# Calculated density, longitudinal speed of sound and shear modulus for crystals of three elements

The table below lists the density, longitudinal speed of sound and shear modulus of 11 crystals of three elements. All values were calculated with PET-OMAD-S in UPET.

| crystal | density (g/cm³) | longitudinal speed of sound (km/s) | shear modulus (GPa) |
|---|---|---|---|
| AlWN2 (P3m1) | 8.99 | 6.470 | 93.5 |
| NbW2Mo (Imm2) | 14.43 | 5.083 | 92.4 |
| TiAlMo2 (P4/mmm) | 7.23 | 5.726 | 61.4 |
| Al2PN (P3m1) | 2.74 | 7.905 | 45.1 |
| Si5GeSn2 (P1) | 3.97 | 5.372 | 35.3 |
| GaAlSb2 (Ima2) | 4.90 | 4.164 | 27.7 |
| In6SbAs5 (Cm) | 5.61 | 3.867 | 24.4 |
| Pb5Se3S2 (C2/m) | 8.13 | 3.152 | 23.5 |
| Cu2SiO3 (Cmc2_1) | 4.76 | 4.261 | 19.0 |
| GeSn2Pb (Pm) | 6.48 | 3.064 | 15.7 |
| Rb2PtCl4 (P4/mmm) | 3.81 | 2.414 | 7.5 |

Among these crystals, the shear modulus is highest for AlWN2 (93.5 GPa) and lowest for Rb2PtCl4 (7.5 GPa). On the whole, the longitudinal speed of sound tends to be higher where the shear modulus is higher.

NbW2Mo departs from this tendency: its shear modulus is higher than that of Al2PN (92.4 GPa against 45.1 GPa), yet its longitudinal speed of sound is lower (5.083 km/s against 7.905 km/s). For the crystals that contain aluminium, 4 in total, the mean shear modulus is 56.9 GPa. For the rest it is 31.1 GPa.